Below are 8 crystals of space group Pnma. We calculated their density and volume per atom with r2SCAN, using VASP 6.6.1. The column with mean atomic mass is not a result of the calculations. It follows directly from the formula.

| crystal | density (g/cm³) | mean atomic mass (u) | volume per atom (Å³) |
|---|---|---|---|
| Cr3C | 7.3 | 42.00 | 9.547 |
| MgTiO3 | 4.1 | 24.03 | 9.839 |
| ZrCrO3 | 5.3 | 38.24 | 11.936 |
| VCoSi | 6.5 | 45.99 | 11.768 |
| CsCSN | 3.0 | 47.75 | 26.631 |
| NiSi | 6.1 | 43.39 | 11.896 |
| LiTa2O5 | 7.4 | 56.10 | 12.617 |
| HfNiGe | 11.4 | 103.27 | 15.073 |

Cr3C has the smallest volume per atom of all entries. CsCSN has the largest volume per atom. Compare the mean atomic mass and volume per atom columns. Mostly, where the mean atomic mass is higher, the volume per atom is larger too. Compare VCoSi (mean atomic mass 45.99 u, volume per atom 11.768 Å³) with ZrCrO3 (mean atomic mass 38.24 u, volume per atom 11.936 Å³). VCoSi has the higher mean atomic mass, yet the smaller volume per atom.